Substitution energy, change in volume per atom and distance to the site's neighbours for tellurium-doped crystals: calculated values

For 11 tellurium-doped crystals, the substitution energy, change in volume per atom and distance to the site's neighbours were calculated with PET-MAD-S 1.6+D3(BJ), using UPET, and are collected in the following table.

\begin{tabular}{lrrrrr}
\hline
crystal & crystal structure & defect & substitution energy (eV) & change in volume (\%) & mean distance to neighbours (Å) \\
\hline
SnO2 & P4\_2/mnm & Te-doped, cell of 24 atoms & 3.76 & 2.4 & 2.15 \\
WSeS & P-6m2 & Te-doped, cell of 24 atoms & 1.38 & 3.4 & 2.71 \\
Ga2SeS & P3m1 & Te-doped, cell of 32 atoms & 0.94 & 2.9 & 2.61 \\
Sn4SeS7 & Cm & Te-doped, cell of 24 atoms & 0.93 & 3.6 & 2.85 \\
GaInSe2 & R3m & Te-doped, cell of 28 atoms & 0.65 & 1.8 & 2.78 \\
Al5As3P2 & R3m & Te-doped, cell of 30 atoms & 0.47 & 1.9 & 2.66 \\
Ga2SbP & P-4m2 & Te-doped, cell of 32 atoms & 0.23 & 2.6 & 2.74 \\
SrZn2As2 & P-3m1 & Te-doped, cell of 30 atoms & 0.03 & 2.2 & 2.80 \\
In6As5P & C222 & Te-doped, cell of 24 atoms & -0.17 & 2.4 & 2.87 \\
AlGaSbAs & P3m1 & Te-doped, −2\% biaxial strain in the (0001) plane, cell of 36 atoms & -0.23 & 0.1 & 2.66 \\
Al3Ga3Sb5As & Cm & Te-doped, cell of 24 atoms & -0.28 & 0.3 & 2.73 \\
\hline
\end{tabular}

The substitution energy is highest for Te-doped SnO2 (3.76 eV) and lowest for Te-doped Al3Ga3Sb5As (-0.28 eV). The substitution energy and the change in volume per atom broadly rise together: the crystals with a higher substitution energy mostly have a larger change in volume per atom. This does not hold for Te-doped GaInSe2 and Te-doped In6As5P. The substitution energy of Te-doped GaInSe2 is higher (0.65 eV against -0.17 eV), but its change in volume per atom is smaller, at 1.8 % against 2.4 %. All defects are neutral, and the energies given are for atoms exchanged with the pure elements.